Table of band gap and ionisation energy for films that contain sulfur

This table covers band gap and ionisation energy for 11 films that contain sulfur. The numbers come from calculations. They were run in GPAW with WC. The geometries were not relaxed in this step. They had been relaxed with r2SCAN before.

```
crystal	crystal structure	film	band gap (eV)	ionisation energy (eV)
BeS(110)	zinc blende	20.7 Å	4.159	6.4
MgS(10-10)	wurtzite	3.5 Å	3.790	6.4
MgBeHgS3(11-20)	P3m1	3.9 Å	2.614	5.9
MgZnSeS(11-20)	R3m	8.1 Å	2.477	6.1
Zn2BeSeS2(11-20)	P3m1	5.6 Å	2.441	6.0
YTlS2(11-20)	R-3m	7.9 Å	1.840	4.8
PbS(001)	rock salt	9.0 Å	0.979	4.4
TiSnS4(110)	Imma	10.0 Å	0.849	6.2
Ag2S3(100)	Fdd2	9.0 Å	0.787	5.5
Pb2SeS(100)	P4/nmm	6.4 Å	0.735	4.5
PbSbS2Br(100)	C2/m	20.5 Å	0.627	4.8
```

A larger band gap mostly goes with a higher ionisation energy. The link is not strict. Not every pair fits. MgBeHgS3(11-20) has the larger band gap, 2.614 eV compared with 0.849 eV for TiSnS4(110). Its ionisation energy, 5.9 eV, is lower than the 6.2 eV of TiSnS4(110). Split the table into two groups. The 3 crystals that contain lead have a mean ionisation energy of 4.6 eV. The rest average 5.9 eV.